## Computed formation energy, density and volume per atom across crystals that contain aluminium

Runs with PBE in VASP give the formation energy, density and volume per atom of 11 crystals that contain aluminium shown below. The mean atomic mass is not a calculated result. It follows from the formula. With PBE, calculated volumes are usually a little too large, which makes the densities a little too low.

\begin{tabular}{lrrrrr}
\hline
crystal & structure & formation energy (eV/atom) & density (g/cm³) & mean atomic mass (u) & volume per atom (Å³) \\
\hline
AlGaO3 & R3m & -2.390 & 4.9 & 28.94 & 9.9 \\
Al5InN6 & R32 & -0.962 & 4.2 & 27.81 & 10.9 \\
AlGa6InN8 & P-42m & -0.485 & 5.8 & 42.01 & 12.1 \\
Al2Co2Ag & I4/mmm & -0.205 & 6.8 & 55.94 & 13.6 \\
AlGa2PN2 & Cm & -0.450 & 4.4 & 37.57 & 14.2 \\
Y3Al3In2N8 & Pm & -0.968 & 5.0 & 43.09 & 14.4 \\
Al12CuIr3 & Pmm2 & -0.476 & 6.4 & 60.25 & 15.6 \\
ZrTaAl2 & P3m1 & -0.018 & 7.3 & 81.53 & 18.6 \\
ZrAl2 & Fddd & -0.226 & 4.2 & 48.40 & 19.0 \\
AlIn3SbAsP2 & Pmm2 & -0.233 & 4.7 & 78.76 & 27.8 \\
AlGaIn2Sb4 & P-4m2 & -0.129 & 5.1 & 101.67 & 33.2 \\
\hline
\end{tabular}

Of all entries, AlGaO3 shows the lowest formation energy, -2.390 eV/atom, and ZrTaAl2 the highest formation energy, -0.018 eV/atom. A higher mean atomic mass mostly goes with a higher formation energy. Compare Y3Al3In2N8 with AlGa2PN2: the mean atomic mass of Y3Al3In2N8 is higher at 43.09 u (against 37.57 u), but its formation energy of -0.968 eV/atom is lower than the -0.450 eV/atom of AlGa2PN2.